For this exercise, the band gap and mean nearest-neighbour distance of 12 crystals of space group Pmmm that contain oxygen were calculated with PBEsol, using GPAW, and collected in the table below.

\begin{tabular}{lrr}
\hline
crystal & band gap (eV) & mean nearest-neighbour distance (Å) \\
\hline
HfTi2NbO8 & 0.0 & 1.99 \\
ZrHfTi2O8 & 2.1 & 1.99 \\
TaNbO4 & 0.0 & 2.01 \\
Nb2RuWO8 & 0.0 & 1.98 \\
BaSrZrHfO6 & 3.4 & 2.24 \\
TiTaNb2O8 & 0.0 & 2.00 \\
BaSrZrSnO6 & 3.6 & 2.22 \\
BaMgZrHfO6 & 2.0 & 2.23 \\
BaCaZrHfO6 & 3.4 & 2.23 \\
BaSrCeSnO6 & 2.3 & 2.26 \\
Ti2NbVO8 & 0.0 & 1.97 \\
HfTi2WO8 & 0.0 & 1.98 \\
\hline
\end{tabular}

Crystals with a larger band gap mostly had a larger mean nearest-neighbour distance as well, though the tendency was not strict. Comparing BaSrZrSnO6 with BaSrCeSnO6 gave a counterexample. The band gap of BaSrZrSnO6, 3.6 eV, was larger than that of BaSrCeSnO6, 2.3 eV, whereas its mean nearest-neighbour distance, 2.22 Å, was smaller than the 2.26 Å found for BaSrCeSnO6. Of all entries, BaSrCeSnO6 had the largest mean nearest-neighbour distance (2.26 Å) and Ti2NbVO8 the smallest mean nearest-neighbour distance (1.97 Å).